### Band gap and formation energy of crystals of space group Pmc2_1: calculated values

Using ABINIT 10.8.3 at the PBE level, the band gap and formation energy were worked out for 9 crystals of space group Pmc2_1, as the table shows. The mean atomic mass in the table was not a result of the calculations. It followed directly from the chemical formula.

| crystal | band gap (eV) | formation energy (eV/atom) | mean atomic mass (u) |
|---|---|---|---|
| TaSbO5 | 1.63 | −1.88 | 55 |
| WSnO5 | 1.63 | −1.73 | 55 |
| TaNbO5 | 2.73 | −2.70 | 51 |
| LiTeH | 2.07 | −0.41 | 45 |
| TaVO5 | 1.57 | −2.49 | 45 |
| SrF2 | 5.99 | −3.74 | 42 |
| CaF2 | 6.27 | −3.79 | 26 |
| LiHS | 3.49 | −0.78 | 13 |
| LiHO | 4.59 | −1.54 | 8 |

The mean atomic mass and the band gap tended to move in opposite directions in this table. The tendency did not hold for SrF2 and LiHS. Although SrF2 had the higher mean atomic mass, 42 u against 13 u, its band gap was larger (5.99 eV against 3.49 eV). Among these crystals, CaF2 had the largest band gap, at 6.27 eV, and TaVO5 the smallest, at 1.57 eV. Among the 3 crystals that contain tantalum, the band gap averaged 1.98 eV, against 4.01 eV among the rest.